**Table of defect formation energy and maximum shift of a host atom for point defects in crystals that contain antimony**

This table covers 6 point defects in crystals that contain antimony. For each crystal it gives defect formation energy and maximum shift of a host atom. The values come from PBEsol calculations run in the unnamed plane-wave code.

| crystal | crystal structure | defect | defect formation energy (eV) | max. shift of a host atom (Å) |
|---|---|---|---|---|
| GaInSb2 | R3m | Ga-on-In antisite (site 2 of 2), cell of 32 atoms | -0.117 | 0.2 |
| AlGaInSb3 | Cm | Ga-on-In antisite, cell of 36 atoms | -0.045 | 0.1 |
| AlIn6Sb7 | R3 | Al-on-In antisite (site 2 of 2), cell of 42 atoms | -0.037 | 0.1 |
| Ga6Sb3As2P | Cm | Ga vacancy (site 6 of 6), cell of 23 atoms | 2.210 | 0.7 |
| CdSbO3 | R3 | Sb vacancy (site 1 of 2), cell of 29 atoms | 2.248 | 2.8 |
| Ga6SbAsP4 | C222 | P-on-Ga antisite (next to 4 P), cell of 48 atoms | 2.485 | 0.1 |

The defect formation energy ranges from -0.117 eV for the Ga-on-In antisite in GaInSb2 to 2.485 eV for the P-on-Ga antisite in Ga6SbAsP4. The defect formation energy does not follow the maximum shift of a host atom in any clear way here. Averaged over the 3 crystals that contain indium, the defect formation energy is -0.066 eV. Averaged over the others, it is 2.314 eV.

Each defect is neutral. Its energy is computed for exchange of atoms with the pure elements.